Films that contain lithium and their ionisation energy, surface energy, minimum direct gap and electron affinity

Below are 9 films that contain lithium. We calculated their ionisation energy, surface energy, minimum direct gap and electron affinity with PBE, using VASP 6.6.1.

```
crystal,crystal structure,film,ionisation energy (eV),surface energy (J/m²),minimum direct gap (eV),electron affinity (eV)
Li2O(110),antifluorite,8.2 Å,4.8,0.9,3.4,1.5
Li6TeO6(10-11),R-3,10.0 Å,5.0,0.5,2.7,2.2
Li2ICl(11-20),R-3m,6.0 Å,5.8,0.2,3.5,2.3
BaLi2Si(100),Pmmn,9.3 Å,3.0,0.6,0.5,2.6
LiO(11-20),P6_3/mmc,7.9 Å,4.5,0.8,1.9,2.7
Li2AgSb(100),Cmcm,8.1 Å,3.4,0.4,0.5,3.0
Li3PSe4(100),I-42m,6.0 Å,5.2,0.3,1.9,3.3
LiNO2(100),Imm2,9.9 Å,6.4,0.0,2.7,3.8
LiInTe2(110),I-42d,4.6 Å,5.6,0.2,1.8,3.9
```

As a rule, a higher ionisation energy comes with a lower surface energy. There may be exceptions. Not all crystals follow it. Li2O(110) has a higher ionisation energy than BaLi2Si(100), 4.8 eV versus 3.0 eV. Its surface energy, however, is higher: 0.9 J/m² versus 0.6 J/m². LiNO2(100) has the lowest surface energy of all entries. Li2O(110) has the highest surface energy.